**Maximum shift of a host atom and defect formation energy of point defects in crystals that contain arsenic**

This table holds maximum shift of a host atom and defect formation energy for 12 point defects in crystals that contain arsenic. The calculations used SevenNet-0+D3(BJ) as implemented in SevenNet.

| crystal | crystal structure | defect | max. shift of a host atom (Å) | defect formation energy (eV) |
|---|---|---|---|---|
| B5As2P3 | R3m | Li interstitial, cell of 41 atoms | 0.11 | 0.259 |
| Al3In2As5 | Imm2 | In vacancy, cell of 29 atoms | 0.48 | 1.860 |
| Al5As3P2 | R3m | As-on-P antisite (site 1 of 2), cell of 40 atoms | 0.09 | 0.303 |
| Al5SbAs3P | Cm | Al vacancy (next to 2 As and 2 Sb), cell of 29 atoms | 0.42 | 1.452 |
| AlAs | zinc blende | Al-on-As antisite, cell of 32 atoms | 0.09 | 3.328 |
| InAs | zinc blende | Cu interstitial, cell of 33 atoms | 0.06 | 1.313 |
| Ga3SbAs2 | P3m1 | Ga vacancy (site 2 of 6), cell of 35 atoms | 0.37 | 0.901 |
| AlIn2SbAs2 | P3m1 | Sb vacancy, cell of 23 atoms | 0.64 | 1.002 |
| In6As5P | Cm | P-on-As antisite (site 4 of 5), cell of 36 atoms | 0.08 | -0.003 |
| BAs | zinc blende | As vacancy, cell of 53 atoms | 0.24 | 4.437 |
| Al3Ga2As5 | R3m | F interstitial, cell of 31 atoms | 0.33 | -2.249 |
| In2AsP | P3m1 | P vacancy, cell of 35 atoms | 0.48 | 1.546 |

In this set, the maximum shift of a host atom does not follow the defect formation energy in any clear way. Crystals that contain antimony (3 of them) average 0.48 Å in maximum shift of a host atom, the rest 0.22 Å.

Defect energies are for neutral defects, with atoms exchanged with the pure elements.